Using VASP at the PBE level, we obtain the Fermi velocity and formation energy for 13 crystals that contain platinum. The table below summarizes them.

```
crystal,structure,mean Fermi velocity (×10⁵ m/s),formation energy (eV/atom)
TaPtRu2,Heusler,2.9,-0.061
NiPtRu2,Cmmm,3.4,0.142
ZnCdPt2,P4/mmm,10.2,-0.435
Pt2SiGe,Pmm2,5.6,-0.372
ZnNiCuPt,Pmm2,4.0,-0.190
CuPtIr,half-Heusler,2.3,0.573
PtSi,wurtzite,9.6,-0.398
CoCu2Pt,Cmmm,2.7,0.058
AgPt,P4/mmm,5.6,0.049
GaPt3,Cu3Au type,3.4,-0.432
Ni2PdPt,Pmmm,2.5,-0.042
NaPdPtSb,P3m1,5.0,-0.175
FeNi2Pt,P3m1,2.6,-0.002
```

Crystals with a higher Fermi velocity mostly have a lower formation energy. One exception concerns NiPtRu2 and Ni2PdPt: NiPtRu2 has the higher Fermi velocity, 3.4 ×10⁵ m/s compared with 2.5 ×10⁵ m/s, but its formation energy, 0.142 eV/atom, is higher than the −0.042 eV/atom of Ni2PdPt. The formation energy spans a range from −0.435 eV/atom for ZnCdPt2 to 0.573 eV/atom for CuPtIr.